The table below lists the bulk modulus and elastic constant C11 of 14 crystals of space group P3m1 that contain lead, all calculated with PET-MAD-S 1.6 in UPET.

| crystal | bulk modulus (GPa) | C11 (GPa) |
|---|---|---|
| SnPbSeS | 24.03 | 56.9 |
| Si3Sn4Pb9 | 38.13 | 57.9 |
| Si2Sn3Pb3 | 43.13 | 69.9 |
| Ga5GePb2 | 49.36 | 72.3 |
| SnPb5TeSe5 | 45.75 | 73.7 |
| Ge7SnPb4 | 47.33 | 75.4 |
| Si5Pb3 | 37.47 | 82.4 |
| SiGe3Pb2 | 51.44 | 83.8 |
| SiGe2Pb | 55.81 | 93.8 |
| Ge11Pb | 55.30 | 99.9 |
| La2Au2GePb | 66.98 | 114.4 |
| GeSnPb2C2 | 65.53 | 127.0 |
| Si3Ge2PbC2 | 88.27 | 158.5 |
| Ge5PbC6 | 162.73 | 338.6 |

A higher bulk modulus tends to go with a higher elastic constant C11 in this table. The trend is not without exceptions. The bulk modulus of Ga5GePb2 is higher than that of Si5Pb3, 49.36 GPa compared with 37.47 GPa, but the elastic constant C11 of Ga5GePb2 is lower: 72.3 GPa against 82.4 GPa. The 3 crystals that contain carbon have a mean elastic constant C11 of 208.0 GPa, against 80.0 GPa for the rest. No crystal in the table has an elastic constant C11 above that of Ge5PbC6, which comes to 338.6 GPa, and none falls below that of SnPbSeS, at 56.9 GPa.